### On the mean nearest-neighbour distance, Young's modulus and transverse speed of sound of crystals that contain palladium

Using the unnamed code with r2SCAN, we computed mean nearest-neighbour distance, Young's modulus and transverse speed of sound for 19 crystals that contain palladium. The values follow.

| crystal | mean nearest-neighbour distance (Å) | Young's modulus (GPa) | transverse speed of sound (km/s) |
|---|---|---|---|
| InPd (CsCl type) | 2.8294 | 94.2 | 1.80 |
| InPd3 (Cu3Au type) | 2.8279 | 116.3 | 1.93 |
| PdPb (NiAs type) | 2.8090 | 65.0 | 1.41 |
| ScPdSb (half-Heusler) | 2.7461 | 131.5 | 2.67 |
| Sc4PdPt3Sb4 (P-43m) | 2.7437 | 149.4 | 2.56 |
| PdIr3 (Cu3Au type) | 2.7275 | 389.4 | 2.75 |
| CuPdSn2 (P-3m1) | 2.6775 | 94.2 | 2.00 |
| SrPdGe3 (I4mm) | 2.6765 | 88.0 | 2.25 |
| GaPd (CsCl type) | 2.6653 | 82.2 | 1.70 |
| ThPd2Ge2 (I4/mmm) | 2.6516 | 131.3 | 2.17 |
| Ni3Pd (Cu3Au type) | 2.5510 | 233.2 | 2.98 |
| TiPdSi (half-Heusler) | 2.5301 | 168.4 | 3.24 |
| PdPtGe (I-4m2) | 2.5282 | 120.3 | 1.86 |
| PdRuGe (half-Heusler) | 2.4898 | 146.8 | 2.34 |
| Pd3PtSe8 (R-3) | 2.4763 | 41.6 | 1.36 |
| PdSe (P4_2/mmc) | 2.4496 | 39.2 | 1.40 |
| PdPtSi2 (Pmn2_1) | 2.4219 | 201.0 | 2.78 |
| PdPt3Si4 (Pm) | 2.4195 | 200.1 | 2.61 |
| PdSnH6 (R-3) | 1.7105 | 41.4 | 2.21 |

Where the transverse speed of sound is higher, the Young's modulus is usually higher too. One case against the tendency is PdSnH6 versus InPd: transverse speed of sound 2.21 km/s against 1.80 km/s, but Young's modulus 41.4 GPa against 94.2 GPa, so the Young's modulus of PdSnH6 is lower.

In a further exception, the transverse speed of sound of SrPdGe3 is higher than that of PdPtGe, 2.25 km/s against 1.86 km/s, while its Young's modulus is lower, 88.0 GPa against 120.3 GPa. PdIr3 and PdPtSi2 have nearly the same transverse speed of sound (2.75 km/s, 2.78 km/s) but clearly different Young's moduli (389.4 GPa, 201.0 GPa). The highest Young's modulus belongs to PdIr3 (389.4 GPa), the lowest to PdSe (39.2 GPa).